Crystals that contain nickel, with calculated Poisson's ratio, density, shear modulus and transverse speed of sound

Each row holds one of 10 crystals that contain nickel. The columns give the Poisson's ratio, density, shear modulus and transverse speed of sound, calculated with CHGNet 0.3.0 in the chgnet package.

```
crystal         structure  Poisson's ratio  density (g/cm³)  shear modulus (GPa)  transverse speed of sound (km/s)
Ni3Sb          Cu3Au type             0.41             9.57                   38                             1.991
NiCu5O8              R-3m             0.41             5.85                   28                             2.191
ZnFeNiO4             Imma             0.34             5.41                   35                             2.551
NiCuO4               Imma             0.29             4.57                   31                             2.584
Ti2CdNiO6              R3             0.35             5.37                   44                             2.856
Ti2CoNiO6              R3             0.35             4.91                   44                             2.981
TiZnNi3SiO8           R3m             0.35             5.13                   46                             2.999
TiZn3NiSiO8           R3m             0.36             5.17                   49                             3.070
TiNiO3                R-3             0.33             4.95                   56                             3.352
Ca6Ti2CoNiO12         R32             0.30             3.97                   47                             3.449
```

The Poisson's ratio and the density tend to rise together. Where the Poisson's ratio is higher, the density is mostly higher too. Ti2CoNiO6 and ZnFeNiO4 go against this tendency. Ti2CoNiO6 has the higher Poisson's ratio of the two (0.35 against 0.34). Yet its density is lower (4.91 g/cm³ against 5.41 g/cm³). Among these crystals, the density is highest for Ni3Sb (9.57 g/cm³). It is lowest for Ca6Ti2CoNiO12 (3.97 g/cm³).

Not every crystal listed here is known to be synthesizable. Some exist only as calculated structures.